Results for crystals of two elements: formation energy, band gap and effective hole mass

We calculated the formation energy, band gap and effective hole mass of 11 crystals of two elements with PBE, using VASP, and the results are given below. The mean atomic mass was derived from the formula rather than computed. Measured band gaps are usually larger than those obtained with PBE.

| crystal | mean atomic mass (u) | formation energy (eV/atom) | band gap (eV) | hole mass (mₑ) |
|---|---|---|---|---|
| BaCl2 (fluorite) | 69.4 | -2.620 | 5.426 | 1.26 |
| Li2O (antifluorite) | 10.0 | -1.867 | 4.964 | 1.37 |
| LiS (P6_3/mmc) | 19.5 | -0.941 | 1.047 | 0.89 |
| SiS2 (P6_222) | 30.7 | -0.393 | 1.863 | 1.02 |
| WSe3 (P4/ncc) | 105.2 | -0.103 | 0.604 | 1.11 |
| Si13Ge (R3m) | 31.3 | 0.006 | 0.555 | 0.22 |
| Si11Ge (Pmm2) | 31.8 | 0.008 | 0.579 | 0.21 |
| Si3Ge7 (Cm) | 59.3 | 0.014 | 0.379 | 0.07 |
| Si5Ge7 (P3m1) | 54.1 | 0.021 | 0.514 | 0.09 |
| Si5Sn3 (C2/c) | 62.1 | 0.107 | 0.485 | 0.15 |
| SiC11 (Cm) | 13.4 | 0.294 | 2.049 | 0.50 |

The effective hole mass ranged from 0.07 mₑ for Si3Ge7 to 1.37 mₑ for Li2O. Crystals with a larger band gap mostly had a larger effective hole mass as well. SiC11 and WSe3 went against this. SiC11 had the larger band gap, 2.049 eV against 0.604 eV, but its effective hole mass, 0.50 mₑ, was smaller than the 1.11 mₑ of WSe3.